We calculated shear modulus, formation energy and minimum optical phonon frequency for 10 crystals that contain carbon with PBE in the unnamed code, and the results are collected in the table below.

```json
[
  {"crystal": "Ag4GeCS6 (Cm)", "shear modulus (GPa)": 7, "formation energy (eV/atom)": -0.021, "min. optical phonon at Γ (cm⁻¹)": 20.7},
  {"crystal": "GeSn3C2 (I-4m2)", "shear modulus (GPa)": 45, "formation energy (eV/atom)": 0.712, "min. optical phonon at Γ (cm⁻¹)": 61.2},
  {"crystal": "HfNbAlC (P-3m1)", "shear modulus (GPa)": 112, "formation energy (eV/atom)": -0.643, "min. optical phonon at Γ (cm⁻¹)": 66.7},
  {"crystal": "Ta7NbC8 (C2/m)", "shear modulus (GPa)": 216, "formation energy (eV/atom)": -0.657, "min. optical phonon at Γ (cm⁻¹)": 83.5},
  {"crystal": "FeAgC2O6 (R-3)", "shear modulus (GPa)": 27, "formation energy (eV/atom)": -1.135, "min. optical phonon at Γ (cm⁻¹)": 92.3},
  {"crystal": "WSi3C4 (P3m1)", "shear modulus (GPa)": 146, "formation energy (eV/atom)": 0.011, "min. optical phonon at Γ (cm⁻¹)": 97.5},
  {"crystal": "In2CN (R-3m)", "shear modulus (GPa)": 72, "formation energy (eV/atom)": 0.921, "min. optical phonon at Γ (cm⁻¹)": 108.2},
  {"crystal": "NbMo3C2N2 (P3m1)", "shear modulus (GPa)": 220, "formation energy (eV/atom)": -0.377, "min. optical phonon at Γ (cm⁻¹)": 133.4},
  {"crystal": "Nb2WCN2 (P3m1)", "shear modulus (GPa)": 221, "formation energy (eV/atom)": -0.756, "min. optical phonon at Γ (cm⁻¹)": 149.3},
  {"crystal": "HfTaC2 (P4/mmm)", "shear modulus (GPa)": 203, "formation energy (eV/atom)": -0.838, "min. optical phonon at Γ (cm⁻¹)": 157.4}
]
```

Of all the crystals listed, Nb2WCN2 has the highest shear modulus (221 GPa) and Ag4GeCS6 the lowest (7 GPa). In most cases a higher shear modulus goes along with a higher minimum optical phonon frequency. The trend breaks for Ta7NbC8 and In2CN. With 216 GPa against 72 GPa, the shear modulus of Ta7NbC8 is higher, while its minimum optical phonon frequency of 83.5 cm⁻¹ is lower than the 108.2 cm⁻¹ of In2CN. Taking the 4 crystals that contain niobium as one group, their mean shear modulus is 192 GPa, while the rest of the table averages 83 GPa.